For 9 crystals of four elements, we calculated the volume per atom, elastic constant C13, Young's modulus and elastic constant C44 with Stillinger-Weber as implemented in LAMMPS 22 Jul 2025.

| crystal | volume per atom (Å³) | C13 (GPa) | Young's modulus (GPa) | C44 (GPa) |
|---|---|---|---|---|
| Zn7HgTe2S6 (P3m1) | 22.8 | 67.2 | 93.2 | 25.6 |
| Zn6CdHgS8 (P3m1) | 21.0 | 60.7 | 77.2 | 24.2 |
| ZnCdHg2S4 (P3m1) | 23.6 | 52.3 | 81.7 | 26.7 |
| Zn3Hg3Se5S (P3m1) | 24.8 | 42.8 | 65.1 | 21.0 |
| Zn5HgTe5S (P3m1) | 27.5 | 41.6 | 56.4 | 20.1 |
| Cd2Hg6Se3S5 (P3m1) | 26.1 | 41.3 | 66.5 | 22.5 |
| Zn6CdTe5Se2 (R3m) | 27.4 | 40.9 | 64.5 | 23.5 |
| Zn2Cd3Se2S3 (R3m) | 24.0 | 37.7 | 97.0 | 35.2 |
| CdHgSeS (R3m) | 26.4 | 36.0 | 73.1 | 25.8 |

There is a tendency for the Young's modulus to be lower where the volume per atom is larger. A departure from this pattern appears for Zn2Cd3Se2S3 and Zn6CdHgS8. The volume per atom is larger for Zn2Cd3Se2S3 (24.0 Å³) than for Zn6CdHgS8 (21.0 Å³), yet the Young's modulus is higher for Zn2Cd3Se2S3 (97.0 GPa) than for Zn6CdHgS8 (77.2 GPa). Another counterexample is CdHgSeS. Although its volume per atom (26.4 Å³) is larger than that of Zn3Hg3Se5S (24.8 Å³), its Young's modulus (73.1 GPa) is higher than that of Zn3Hg3Se5S (65.1 GPa). The largest volume per atom in the table belongs to Zn5HgTe5S, at 27.5 Å³, and the smallest volume per atom to Zn6CdHgS8, at 21.0 Å³. For the 5 crystals that contain selenium, the mean volume per atom is 25.7 Å³. The remaining crystals average 23.7 Å³.